Surface energy and mean nearest-neighbour distance of films that contain phosphorus

This table covers 12 films that contain phosphorus. For each crystal it gives the surface energy and mean nearest-neighbour distance. The values come from calculations with PET-OMat-S in UPET 0.3.1.

<table>
<tr><th>crystal</th><th>crystal structure</th><th>film</th><th>surface energy (J/m²)</th><th>mean nearest-neighbour distance (Å)</th></tr>
<tr><td>NiMoP2(10-10)</td><td>P6_3/mmc</td><td>11.6 Å</td><td>1.450</td><td>2.315</td></tr>
<tr><td>FeP2(010)</td><td>Pnnm</td><td>14.0 Å</td><td>1.679</td><td>2.225</td></tr>
<tr><td>TaNbAsP(100)</td><td>Imm2</td><td>5.0 Å</td><td>2.318</td><td>2.499</td></tr>
<tr><td>WP(110)</td><td>I4_1md</td><td>4.5 Å</td><td>1.758</td><td>2.443</td></tr>
<tr><td>GaInAsP(11-20)</td><td>R3m</td><td>8.3 Å</td><td>0.549</td><td>2.441</td></tr>
<tr><td>LiNiP(100)</td><td>P4/nmm</td><td>3.7 Å</td><td>0.850</td><td>2.235</td></tr>
<tr><td>Al6SbAs4P(010)</td><td>Cm</td><td>12.3 Å</td><td>0.709</td><td>2.448</td></tr>
<tr><td>Ta2AsP(11-20)</td><td>P-6m2</td><td>8.3 Å</td><td>2.035</td><td>2.519</td></tr>
<tr><td>In2SbP(11-20)</td><td>R3m</td><td>4.4 Å</td><td>0.311</td><td>2.606</td></tr>
<tr><td>Ir2P(111)</td><td>antifluorite</td><td>19.4 Å</td><td>1.917</td><td>2.406</td></tr>
<tr><td>InP(110)</td><td>zinc blende</td><td>4.2 Å</td><td>0.470</td><td>2.516</td></tr>
<tr><td>Mn2PtRuP2(100)</td><td>Pmn2_1</td><td>7.3 Å</td><td>1.314</td><td>2.335</td></tr>
</table>

Sort the crystals by mean nearest-neighbour distance. The surface energy then follows no clear trend. The mean nearest-neighbour distance of Ta2AsP(11-20) is 2.519 Å, close to the 2.516 Å of InP(110). Yet the surface energy of Ta2AsP(11-20) is 2.035 J/m², while that of InP(110) is 0.470 J/m². In2SbP(11-20) has the largest mean nearest-neighbour distance, with 2.606 Å. FeP2(010) has the smallest, with 2.225 Å.